### Minimum optical phonon frequency, mean nearest-neighbour distance and lattice parameter c of crystals of space group P3_121: calculated values

The table below gives the minimum optical phonon frequency, mean nearest-neighbour distance and lattice parameter c of 6 crystals of space group P3_121, calculated with PET-OMAD-S in UPET 0.3.1.

```
crystal  min. optical phonon at Γ (cm⁻¹)  mean nearest-neighbour distance (Å)  c (Å)
BeH2                                 253                               1.4309  4.515
BeF2                                  87                               1.5530  5.210
SiO2                                 120                               1.6212  5.451
GeO2                                 114                               1.7525  5.692
Te                                    80                               2.9451  5.846
BeCl2                                 51                               2.0249  6.515
```

- The minimum optical phonon frequency ranges from 51 cm⁻¹ for BeCl2 to 253 cm⁻¹ for BeH2.
- The lattice parameter c and the minimum optical phonon frequency tend to move in opposite directions: crystals with a larger lattice parameter c mostly show a lower minimum optical phonon frequency.
- This does not hold for SiO2 and BeF2. The lattice parameter c of SiO2 is larger, at 5.451 Å against 5.210 Å, but its minimum optical phonon frequency is higher, at 120 cm⁻¹ against 87 cm⁻¹.